Films that contain copper, calculated surface energy and density of states near the Fermi level

For 14 films that contain copper, the surface energy and density of states near the Fermi level were calculated with r2SCAN, using the unnamed code. The values are given in the table below.

```
crystal,crystal structure,film,surface energy (J/m²),DOS within 0.2 eV of the Fermi level (states/eV per atom)
ScCu2N2Cl(11-20),P-6m2,7.9 Å,0.593,0.757
Ni2Cu7(10-10),P-31m,3.7 Å,2.034,0.411
Nb2Al3Cu(10-10),P6_3/mmc,4.4 Å,2.205,0.820
CuO(101),P4_2/mmc,10.2 Å,0.799,0.578
Ba2Cu3O5(100),Cmmm,4.0 Å,0.820,0.478
NiCu2(010),Immm,7.0 Å,2.063,0.787
BaCu4As2(10-10),R-3m,4.8 Å,0.958,0.578
Cu3SbSe4(100),I-42m,8.4 Å,0.606,0.620
CuAuSn2(11-20),P312,11.0 Å,0.736,0.395
ZnGaCuIr(100),I-4m2,7.6 Å,1.587,0.375
GaCoCuAs(010),Pmn2_1,5.8 Å,1.695,0.667
Cu3Sb(100),Pmmn,4.3 Å,0.836,0.237
MgCu4P2(001),P4_2/mnm,7.4 Å,0.947,0.359
CuAu(11-20),WC type,8.6 Å,1.138,0.322
```

No clear relation between the density of states near the Fermi level and the surface energy is seen in this table.